**Computed refractive index and formation energy for crystals of four elements**

The table lists the refractive index and formation energy of 11 crystals of four elements, all calculated with PBEsol in Quantum ESPRESSO.

<table>
<tr><th>crystal</th><th>structure</th><th>long-wavelength refractive index</th><th>formation energy (eV/atom)</th></tr>
<tr><td>CsNaBeF4</td><td>P6_3</td><td>1.4</td><td>-3.03</td></tr>
<tr><td>BaTi2PbO6</td><td>Amm2</td><td>2.6</td><td>-2.81</td></tr>
<tr><td>YBi2ClO4</td><td>P4/mmm</td><td>2.4</td><td>-2.09</td></tr>
<tr><td>BaCuSF</td><td>P4/nmm</td><td>2.4</td><td>-2.09</td></tr>
<tr><td>CsRbGe2Cl6</td><td>Pm</td><td>1.8</td><td>-1.38</td></tr>
<tr><td>SiGeN2O</td><td>Cm</td><td>1.9</td><td>-1.21</td></tr>
<tr><td>Mg2GaAgSe4</td><td>I-42m</td><td>2.6</td><td>-0.81</td></tr>
<tr><td>BeCdSeS</td><td>Pmm2</td><td>2.6</td><td>-0.69</td></tr>
<tr><td>BeCd3SeS3</td><td>R3m</td><td>2.6</td><td>-0.67</td></tr>
<tr><td>Sc2GaIn3N6</td><td>C2/m</td><td>3.1</td><td>-0.61</td></tr>
<tr><td>LiTiAlPd</td><td>F-43m</td><td>4.9</td><td>-0.60</td></tr>
</table>

In general, a higher refractive index goes with a higher formation energy in this table. The tendency does not hold for BaTi2PbO6 and SiGeN2O. Of the two, BaTi2PbO6 has the higher refractive index (2.6 against 1.9), while its formation energy is lower: -2.81 eV/atom against -1.21 eV/atom. The highest refractive index in the table belongs to LiTiAlPd (4.9), the lowest to CsNaBeF4 (1.4).